For this exercise, the mean nearest-neighbour distance and density of 14 crystals of space group Pm were calculated with rev-vdW-DF2, using CP2K 2026.2, and collected in the table below. Only the mean atomic mass was independent of the calculations, being fixed by the formula of each crystal.

| crystal | mean nearest-neighbour distance (Å) | density (g/cm³) | mean atomic mass (u) |
|---|---|---|---|
| Co3PtSi2Ge2 | 2.34 | 8.867 | 72 |
| WMo3Te5Se3 | 2.64 | 7.551 | 112 |
| Zr3HfSi2Ge2 | 2.66 | 7.420 | 82 |
| Mo4Te5Se3 | 2.69 | 7.111 | 105 |
| PtSnSe2S2 | 2.50 | 6.652 | 89 |
| Mo4TeSe4S3 | 2.50 | 6.214 | 77 |
| Sn2Se3S | 2.71 | 5.394 | 84 |
| NbMo3SeS7 | 2.44 | 5.050 | 57 |
| ZrSnSe2S2 | 2.59 | 4.736 | 72 |
| Ge2SeS | 2.58 | 4.687 | 64 |
| ScNbSe2S2 | 2.51 | 4.521 | 60 |
| Al3GaInB3N8 | 1.73 | 4.503 | 26 |
| AlGa2InAs2P2 | 2.45 | 4.348 | 62 |
| CsSrBr2Cl | 3.10 | 3.430 | 83 |

Of all entries, CsSrBr2Cl had the largest mean nearest-neighbour distance (3.10 Å) and Al3GaInB3N8 the smallest mean nearest-neighbour distance (1.73 Å). On the whole, the mean atomic mass was higher where the mean nearest-neighbour distance was larger.

This did not hold for CsSrBr2Cl and WMo3Te5Se3. Although the mean nearest-neighbour distance was larger for CsSrBr2Cl (3.10 Å) than for WMo3Te5Se3 (2.64 Å), the mean atomic mass of CsSrBr2Cl (83 u) was lower than that of WMo3Te5Se3 (112 u). Nearly equal mean nearest-neighbour distances did not mean similar mean atomic masses: WMo3Te5Se3 and ZrSnSe2S2, at 2.64 Å and 2.59 Å, had mean atomic masses of 112 u and 72 u.